For 14 crystals that contain selenium, the volume per atom and formation energy were calculated with PBEsol using VASP. The results are collected in the following table.

```
crystal     structure  volume per atom (Å³)  formation energy (eV/atom)
MoSeO6         P6/mmm                 13.69                      −1.055
ScGeSbSe4       I-4m2                 24.25                      −0.677
Pb5Se4S        I4/mmm                 27.89                      −0.538
LiW6Se8           R-3                 19.76                      −0.424
InCdAgSe3          Cc                 27.66                      −0.423
InCdAgSe3          Cm                 27.67                      −0.419
Ge2Pb3Se5        R-3m                 25.51                      −0.399
Sn4TeSe3         Cmmm                 27.50                      −0.396
ZnSnSe2        P4/mmm                 22.44                      −0.350
GaIn6Te6Se        R3m                 27.93                      −0.292
GeSeS              Pc                 25.17                      −0.276
TlCu4Se3       P4/mmm                 18.55                      −0.170
Ge4TeSe2S5         Cm                 20.94                      −0.163
WSb2Se6          Aea2                 26.34                      −0.056
```

The formation energy ranges from −1.055 eV/atom for MoSeO6 to −0.056 eV/atom for WSb2Se6. The formation energy and the volume per atom do not appear to be related in any systematic way for these crystals. A similar formation energy does not imply a similar volume per atom. For LiW6Se8 and InCdAgSe3 (Cm), the formation energy is −0.424 eV/atom and −0.419 eV/atom, respectively, while the volume per atom is 19.76 Å³ and 27.67 Å³.